**Table of mean nearest-neighbour distance and band gap for crystals that contain chlorine**

The table lists the mean nearest-neighbour distance and band gap of 6 crystals that contain chlorine, calculated with PBEsol in VASP.

| crystal | structure | mean nearest-neighbour distance (Å) | band gap (eV) |
|---|---|---|---|
| AlAgCl4 | P-42c | 2.22 | 3.408 |
| AlCl3 | ReO3 type | 2.32 | 0.678 |
| FeCl3 | ReO3 type | 2.34 | 0.623 |
| Na3SbAs2Cl2 | Fmm2 | 2.76 | 0.000 |
| RbKInCuCl6 | F-43m | 2.67 | 0.000 |
| Na2NCl | P-6m2 | 2.36 | 0.000 |

A larger mean nearest-neighbour distance is, for the most part, accompanied by a smaller band gap.